Using BLYP in SIESTA 5.4.2, we obtain the Fermi velocity and density of states near the Fermi level of 13 crystals that contain aluminium. The table below lists the results. We use crystal structures that were relaxed beforehand with PBE. The formula fixes the mean atomic mass, so this column does not depend on the calculations.

```
crystal,structure,mean Fermi velocity (×10⁵ m/s),mean atomic mass (u),DOS within 0.2 eV of the Fermi level (states/eV per atom)
Al2CoPt,P4/mmm,6.155,76.99,0.36
Al2CoNi,P4/mmm,4.512,42.90,0.51
Al2CoIr,P4/mmm,4.062,76.28,0.31
NbAlCo2,P4/mmm,3.799,59.44,0.75
AlCo2Mo,P4/mmm,3.747,60.20,0.52
TaAlCo2,P4/mmm,3.678,81.45,0.74
TiAlN2,P-4m2,2.818,25.72,0.61
AlCo2Ir,P4/mmm,2.689,84.27,1.00
TiAlCoNi,P4mm,2.618,48.12,0.86
TiAl2Ni,I4/mmm,2.218,40.13,1.03
TiAlP2,P-4m2,2.006,34.20,0.85
TiAlAs2,P-4m2,1.700,56.17,0.86
TiAlSb2,P-4m2,1.380,79.59,0.97
```

Crystals with a higher density of states near the Fermi level tend to have a lower Fermi velocity, though the relation is not strict. AlCo2Ir and TiAlP2 go against this tendency: AlCo2Ir has the higher density of states near the Fermi level (1.00 states/eV per atom against 0.85 states/eV per atom), yet its Fermi velocity is higher (2.689 ×10⁵ m/s against 2.006 ×10⁵ m/s). Another exception appears with NbAlCo2 and TiAlN2. The density of states near the Fermi level of NbAlCo2 is higher, 0.75 states/eV per atom compared with 0.61 states/eV per atom for TiAlN2, but its Fermi velocity (3.799 ×10⁵ m/s) is higher than that of TiAlN2 (2.818 ×10⁵ m/s).